Calculated outward shift of the neighbours, gap between filled and empty levels and maximum shift of a host atom for point defects in crystals that contain germanium

The table below lists outward shift of the neighbours, gap between filled and empty levels and maximum shift of a host atom for 19 point defects in crystals that contain germanium, calculated with r2SCAN in the unnamed code.

```
crystal	crystal structure	defect	mean outward shift of neighbours (Å)	gap between filled and empty levels (eV)	max. shift of a host atom (Å)
Si5Ge4Sn	Imm2	Si-on-Sn antisite, cell of 50 atoms	-0.177	0.4	0.18
ZrHfGe2O8	I-4	Ge vacancy (site 2 of 2), cell of 23 atoms	0.126	1.3	0.13
Si2Ge3SnN8	R3m	N vacancy (next to 2 Ge and 2 Si), cell of 27 atoms	0.034	0.0	0.17
CsGeI3	R3m	Cs vacancy, cell of 44 atoms	0.090	0.0	0.17
Si3Ge	P3m1	Si vacancy (next to 1 Ge and 3 Si), cell of 71 atoms	-0.109	0.0	0.25
Si3GeO8	P1	O vacancy (site 2 of 8), cell of 23 atoms	-0.190	4.9	0.41
HfTiGe2O8	Immm	O vacancy (next to 1 Ge, 1 Hf and 1 Ti), cell of 35 atoms	-0.125	1.7	0.63
Si2Ge3Sn	P3m1	Si-on-Ge antisite (site 4 of 6), cell of 48 atoms	-0.033	0.0	0.05
Zr3GeO8	Cmmm	Zr vacancy (site 1 of 2), cell of 23 atoms	0.210	0.8	0.58
SiGe5N8	I-4	N vacancy (next to 2 Ge and 1 Si), cell of 27 atoms	-0.046	0.3	0.21
Hf2GeSnO8	Immm	O vacancy (next to 2 Hf and 1 Sn), cell of 35 atoms	-0.073	2.2	0.54
CdAg2GeTe4	I-4	Ge-on-Cd antisite, cell of 32 atoms	0.009	0.2	0.36
Si11Ge3	Cm	Ge vacancy (site 2 of 3), cell of 55 atoms	-0.301	0.0	0.44
K2GeAs2	Ibam	Ge vacancy, cell of 29 atoms	0.062	0.0	0.18
Si2GeSnO8	Cmmm	O vacancy (next to 1 O, 2 Si and 1 Sn), cell of 23 atoms	-0.209	3.0	0.78
Si6GeSnO16	C2	O vacancy (site 4 of 8), cell of 23 atoms	-0.065	5.2	0.49
CaGe2O5	P-1	O vacancy (site 2 of 5), cell of 31 atoms	-0.019	2.8	0.26
SiGeO4	C2	O vacancy (site 3 of 5), cell of 35 atoms	-0.313	4.7	0.71
BeCdGe2As4	I-4	As-on-Cd antisite, cell of 32 atoms	0.028	0.0	0.06
```

A larger maximum shift of a host atom mostly goes together with a larger gap between filled and empty levels in this table. Compared with the Ge vacancy in ZrHfGe2O8, the Ge vacancy in Si11Ge3 has a larger maximum shift of a host atom, 0.44 Å against 0.13 Å. Its gap between filled and empty levels, however, is smaller: 0.0 eV against 1.3 eV.

Another exception is found for the O vacancy in HfTiGe2O8 and the O vacancy in Si3GeO8. Although the O vacancy in HfTiGe2O8 has the larger maximum shift of a host atom (0.63 Å, against 0.41 Å for the O vacancy in Si3GeO8), its gap between filled and empty levels of 1.7 eV is smaller than that of the O vacancy in Si3GeO8, which is 4.9 eV. Averaged over the 9 crystals that contain oxygen, the maximum shift of a host atom is 0.50 Å, against 0.21 Å for the remaining crystals.